Here are the minimum optical phonon frequency and shear modulus I calculated for 9 crystals that contain iodine, using r2SCAN as implemented in the unnamed code.

```
crystal                    min. optical phonon at Γ (cm⁻¹)  shear modulus (GPa)
Na3CuI4 (P-43m)                                       26.0                    3
CsRbPb2I6 (Pmn2_1)                                    16.6                    6
Tl2ICl (P4/mmm)                                      -32.3                    6
RbPbI3 (cubic perovskite)                            -29.0                    7
Cs2GePbI6 (Fm-3m)                                    -28.8                   10
Ag3IBr2 (P-3m1)                                       32.3                   11
FeSbI (Pmn2_1)                                        96.8                   56
FeAsI (Pmn2_1)                                       103.5                   63
FePI (Pmn2_1)                                        104.0                   65
```

The shear modulus follows the minimum optical phonon frequency fairly well, in the sense that crystals whose minimum optical phonon frequency is higher mostly have a higher shear modulus too. An example that does not follow the pattern is Na3CuI4, whose minimum optical phonon frequency of 26.0 cm⁻¹ exceeds the -29.0 cm⁻¹ of RbPbI3, while the shear modulus of Na3CuI4 (3 GPa) is lower than that of RbPbI3 (7 GPa).

No crystal in the table has a shear modulus above that of FePI, which is 65 GPa, or below that of Na3CuI4, which is 3 GPa. Averaged over the 3 crystals that contain iron, the shear modulus is 61 GPa, compared with 7 GPa for the rest. In the phonon table, any negative frequency should be read as an imaginary one. Where one appears, the structure is not stable in this form.